On the Fermi velocity and formation energy of crystals that contain zirconium

What follows is a table of 10 crystals that contain zirconium together with their Fermi velocity and formation energy. The values are not measured but calculated, using optB88-vdW as implemented in CP2K. The column of mean atomic masses is derived from the formulae and does not depend on the calculations. These results do not establish that each crystal can be made, since calculations of this kind cannot show that. Some of the crystals exist only on paper.

```
crystal,mean Fermi velocity (×10⁵ m/s),mean atomic mass (u),formation energy (eV/atom)
ZrVCN (R3m),3.8,42.05,-1.15
Zr2SiGe (C2/m),3.9,70.79,-0.56
ZrN (rock salt),10.1,52.62,-2.02
ZrNbSiC (R3m),3.1,56.06,-0.58
ZrTaCN (R3m),7.4,74.55,-1.34
CaLa2Zr (P-3m1),2.6,102.28,0.17
ZrTaN2 (P-3m1),4.9,75.05,-1.44
ZrHfCN (P3m1),5.2,73.93,-1.47
ZrTe (WC type),2.6,109.41,-0.86
ZrSi (Cmmm),4.4,59.65,-0.51
```

Among these crystals the formation energy is highest for CaLa2Zr, at 0.17 eV/atom, and lowest for ZrN, at -2.02 eV/atom. Comparing the Fermi velocity with the formation energy, one finds that a higher Fermi velocity goes with a lower formation energy in most of the table. Compare ZrSi and ZrTe. Although the Fermi velocity of ZrSi is higher (4.4 ×10⁵ m/s against 2.6 ×10⁵ m/s), its formation energy (-0.51 eV/atom) is higher than the -0.86 eV/atom of ZrTe. A mean formation energy of -1.48 eV/atom is found for the 5 crystals that contain nitrogen, and of -0.47 eV/atom for the rest.